# Comparing electron affinity and minimum direct gap across films with (010) faces

Here, 11 films with (010) faces are listed with their electron affinity and minimum direct gap. Each value was computed with LDA in CP2K.

```
crystal           crystal structure                     film  electron affinity (eV)  minimum direct gap (eV)
Ge2SnN4(010)                 P2_1/m                    6.4 Å                   5.523                      0.7
Ga3As2P(010)                   Imm2                    5.9 Å                   4.985                      0.8
ZnCdSe2(010)                 Pmc2_1                   21.6 Å                   4.560                      1.0
AlIn3As4(010)                    Cm                    8.4 Å                   4.020                      1.1
AlGa2In2As5(010)                 Cm                    8.2 Å                   4.088                      1.2
AlGa2As3(010)                  Imm2                   18.1 Å                   4.324                      1.2
Al2In2BAs5(010)                  Cm                    4.0 Å                   3.914                      1.6
SnSiO4(010)                    Cmmm                   12.9 Å                   6.022                      1.8
Mg3Zn2O5(010)                  Immm                    4.2 Å                   3.067                      2.2
AlB2N3(010)                      Cm                    6.6 Å                   2.945                      2.3
Al2GaN3(010)                      –  14 Å, Al at the surface                   3.388                      2.7
```

Most crystals with a larger minimum direct gap show a smaller electron affinity. This does not have to hold for every pair. One exception can be seen when SnSiO4(010) is compared with AlIn3As4(010). SnSiO4(010) has the larger minimum direct gap, 1.8 eV against 1.1 eV. But its electron affinity is larger, 6.022 eV against 4.020 eV. Of the crystals in the table, 6 contain aluminium. Their mean electron affinity is 3.780 eV. The mean electron affinity of all others is 4.831 eV.